Listed below are 14 crystals that contain silver with their density, c-axis Drude plasma energy and mean nearest-neighbour distance. All values were calculated with PBEsol, using VASP.

\begin{tabular}{lrrr}
\hline
crystal & density (g/cm³) & c-axis Drude plasma energy (eV) & mean nearest-neighbour distance (Å) \\
\hline
AgAu (P4/nmm) & 15.08 & 8.267 & 2.856 \\
Ag2Pt (CdI2 type) & 14.36 & 5.894 & 2.793 \\
AlAg (R-3m) & 6.93 & 7.111 & 2.769 \\
AgPt (WC type) & 16.08 & 5.640 & 2.758 \\
TiGaAgRu (I-4m2) & 9.20 & 4.127 & 2.656 \\
Al2CuAg2 (R3m) & 7.23 & 7.507 & 2.639 \\
NiCu2Ag (P4/mmm) & 9.82 & 6.231 & 2.584 \\
Cu2AgIr (P3m1) & 13.10 & 5.637 & 2.576 \\
TiCoCuAg (P4mm) & 8.57 & 2.871 & 2.517 \\
AlCoAg (I4mm) & 8.01 & 4.649 & 2.487 \\
Al2Ni2Ag (R-3m) & 6.92 & 4.669 & 2.486 \\
AgO (P4\_2/mmc) & 7.21 & 4.108 & 2.116 \\
YAg2B2C (I4/mmm) & 7.02 & 4.696 & 1.946 \\
Ag2PdH2 (I4/mmm) & 9.85 & 4.023 & 1.848 \\
\hline
\end{tabular}

At the top of the range in c-axis Drude plasma energy stands AgAu, with 8.267 eV. At the bottom stands TiCoCuAg, with 2.871 eV. As a rule, though with exceptions, a crystal with a larger mean nearest-neighbour distance here also has a higher c-axis Drude plasma energy. TiCoCuAg goes against this. Its mean nearest-neighbour distance is larger than that of YAg2B2C (2.517 Å against 1.946 Å), yet its c-axis Drude plasma energy is lower (2.871 eV against 4.696 eV). For TiGaAgRu and Al2CuAg2 the mean nearest-neighbour distance is nearly equal, 2.656 Å against 2.639 Å, whilst the c-axis Drude plasma energy is 4.127 eV against 7.507 eV.